Computed defect formation energy and maximum shift of a host atom for oxygen interstitials

For 13 oxygen interstitials, the defect formation energy and maximum shift of a host atom have been calculated with MACE-MPA-0+D3(BJ), using MACE. The results are collected in the table below.

```
crystal      crystal structure                                                                       defect  defect formation energy (eV)  max. shift of a host atom (Å)
Al2Os                   I4/mmm    O interstitial, −1.6% biaxial strain in the (001) plane, cell of 28 atoms                         -0.44                          0.316
SiO2                    rutile                                             O interstitial, cell of 49 atoms                          5.20                          0.886
KBe2BO3F2                  R32                                             O interstitial, cell of 37 atoms                          1.82                          0.546
Al3Ga2InAs6                 Cm                                             O interstitial, cell of 25 atoms                         -1.71                          0.553
Al2O3                     R-3c                                             O interstitial, cell of 41 atoms                          9.20                          0.737
HfO2                    P2_1/c                                             O interstitial, cell of 25 atoms                          1.64                          0.600
AlCl3                     C2/m    O interstitial, −1.5% biaxial strain in the (001) plane, cell of 33 atoms                         -0.06                          0.985
SiC                     P6_3mc  O interstitial, −0.75% biaxial strain in the (0001) plane, cell of 33 atoms                          2.13                          0.510
SrSb2O6                  P-31m                                             O interstitial, cell of 28 atoms                          1.51                          0.856
CdSe               zinc blende                                             O interstitial, cell of 33 atoms                         -0.02                          0.709
SnSeS                     P3m1                                             O interstitial, cell of 25 atoms                         -0.65                          0.616
AlInO3                     R3c                                             O interstitial, cell of 41 atoms                          2.43                          0.492
HfSe2                CdI2 type                                             O interstitial, cell of 28 atoms                         -1.73                          0.958
```

The data do not show any evident connection between the maximum shift of a host atom and the defect formation energy. The maximum shift of a host atom ranges from 0.316 Å for the O interstitial in Al2Os to 0.985 Å for the O interstitial in AlCl3. Each defect is taken to be neutral, and its energy refers to exchange of atoms with the pure elements.